# Computed minimum direct gap, electron affinity and ionisation energy of films that contain arsenic

Values of minimum direct gap, electron affinity and ionisation energy were calculated for 10 films that contain arsenic using PBE in SIESTA and are tabulated here. All structures had previously been relaxed with PBEsol.

| crystal | crystal structure | film | minimum direct gap (eV) | electron affinity (eV) | ionisation energy (eV) |
|---|---|---|---|---|---|
| Al2Ga3AsP4(010) | Cm | 3.9 Å | 2.129 | 3.61 | 5.558 |
| AlGa3AsP3(11-20) | R3m | 3.9 Å | 2.087 | 3.60 | 5.495 |
| Al6SbAs5(10-10) | P31m | 6.1 Å | 1.078 | 4.33 | 5.107 |
| Al3In2As4P(010) | Imm2 | 8.2 Å | 1.499 | 4.00 | 5.006 |
| Al6SbAs3P2(010) | Cm | 12.1 Å | 1.158 | 4.24 | 4.945 |
| AlGaIn2As4(010) | Cm | 6.2 Å | 0.618 | 4.56 | 4.934 |
| CdGeAs2(110) | I-42d | 8.4 Å | 0.837 | 4.27 | 4.873 |
| GaIn4Sb3As2(11-20) | R3m | 4.4 Å | 1.591 | 3.47 | 4.802 |
| Ga3SbAsP(11-20) | P3m1 | 8.1 Å | 1.328 | 3.85 | 4.770 |
| Ga2SbAs(11-20) | R3m | 8.3 Å | 1.065 | 3.73 | 4.604 |

The electron affinity ranges from 3.47 eV for GaIn4Sb3As2(11-20) to 4.56 eV for AlGaIn2As4(010). As a rule, the electron affinity falls as the minimum direct gap rises, although individual crystals deviate. One exception is Al2Ga3AsP4(010) compared with GaIn4Sb3As2(11-20). Its minimum direct gap of 2.129 eV exceeds the 1.591 eV of GaIn4Sb3As2(11-20), while its electron affinity of 3.61 eV is larger than the 3.47 eV of GaIn4Sb3As2(11-20). The tendency also fails for Al3In2As4P(010) relative to Ga2SbAs(11-20). The minimum direct gap of Al3In2As4P(010) is larger (1.499 eV compared with 1.065 eV), whereas its electron affinity is larger, with 4.00 eV compared with 3.73 eV. Of the crystals listed, 6 contain gallium. Their mean electron affinity is 3.80 eV, while the others average 4.21 eV.